## Bulk modulus and lattice parameter b of crystals of space group P2/m that contain nitrogen

The following table gives calculated bulk modulus and lattice parameter b for 9 crystals of space group P2/m that contain nitrogen. The calculations used PET-OMat-S and were carried out in UPET.

<table>
<tr><th>crystal</th><th>bulk modulus (GPa)</th><th>b (Å)</th></tr>
<tr><td>Y6ScInN8</td><td>156.89</td><td>3.4249</td></tr>
<tr><td>Li4LaNbN4</td><td>95.79</td><td>3.3492</td></tr>
<tr><td>Li4YNbN4</td><td>117.62</td><td>3.2977</td></tr>
<tr><td>ZrHf2C2N</td><td>236.24</td><td>3.2756</td></tr>
<tr><td>YSc7N8</td><td>186.82</td><td>3.2312</td></tr>
<tr><td>Li4ScNbN4</td><td>122.64</td><td>3.2075</td></tr>
<tr><td>HfNb2WN4</td><td>288.36</td><td>3.1531</td></tr>
<tr><td>HfTiN2</td><td>253.09</td><td>3.1248</td></tr>
<tr><td>TiNb2CrN4</td><td>259.15</td><td>3.0531</td></tr>
</table>

The bulk modulus spans a range from 95.79 GPa for Li4LaNbN4 up to 288.36 GPa for HfNb2WN4. In most rows, a higher bulk modulus is paired with a smaller lattice parameter b. Treat this as a tendency, not a rule. When Y6ScInN8 and Li4YNbN4 are compared, the tendency is reversed: Y6ScInN8 has the higher bulk modulus, 156.89 GPa against 117.62 GPa, yet its lattice parameter b is larger, 3.4249 Å against 3.2977 Å. A clean group trend appears in Li4ScNbN4 122.64 GPa, Li4YNbN4 117.62 GPa, Li4LaNbN4 95.79 GPa: as one element moves down its group, the bulk modulus falls step by step.